I calculated the work function, mean nearest-neighbour distance and density of states near the Fermi level of 14 films that contain germanium with PBEsol in the unnamed plane-wave code, and the results are in the table below.

\begin{tabular}{lrrrrr}
\hline
crystal & crystal structure & film & work function (eV) & mean nearest-neighbour distance (Å) & DOS within 0.2 eV of the Fermi level (states/eV per atom) \\
\hline
ThGe2(001) & – & 10 Å, Th at the surface & 3.6 & 2.7298 & 0.58 \\
Y2NiCuGe(100) & – & 8 Å, Cu at the surface & 3.7 & 2.5870 & 0.82 \\
Th3ZrSi2Ge2(010) & – & 12 Å, Zr at the surface & 3.9 & 2.7900 & 1.04 \\
AlNi4Ge3(001) & – & 12 Å, Al at the surface & 4.0 & 2.3199 & 0.33 \\
TiSiGe(001) & C2/c & 6.5 Å & 4.0 & 2.5675 & 0.95 \\
ScZrGa2Ge2(010) & Amm2 & 9.7 Å & 4.1 & 2.7475 & 0.44 \\
TaGe2(0001) & P6\_222 & 17.9 Å & 4.4 & 2.6182 & 0.58 \\
CoNiSiGe(001) & P2\_1/m & 11.7 Å & 4.5 & 2.2686 & 0.61 \\
CoCuGe2(100) & Pmn2\_1 & 7.0 Å & 4.6 & 2.3197 & 0.67 \\
V2CoRhGe2(100) & Pmn2\_1 & 3.7 Å & 4.7 & 2.3342 & 1.21 \\
NiGe(100) & Pnma & 8.0 Å & 4.7 & 2.3462 & 0.58 \\
Co3PdGe4(100) & – & 11 Å, Pd at the surface & 4.7 & 2.3596 & 0.57 \\
SiGe6C(11-20) & P3m1 & 5.7 Å & 4.7 & 2.2316 & 0.38 \\
Si2GeC(11-20) & R3m & 5.1 Å & 4.8 & 2.0596 & 0.30 \\
\hline
\end{tabular}

The smallest mean nearest-neighbour distance belongs to Si2GeC(11-20), at 2.0596 Å. The largest belongs to Th3ZrSi2Ge2(010), at 2.7900 Å. On the whole, the work function tends to be smaller where the mean nearest-neighbour distance is larger. Compare NiGe(100) and CoNiSiGe(001): the mean nearest-neighbour distance is larger for NiGe(100) (2.3462 Å, against 2.2686 Å), but the work function is larger (4.7 eV, against 4.5 eV).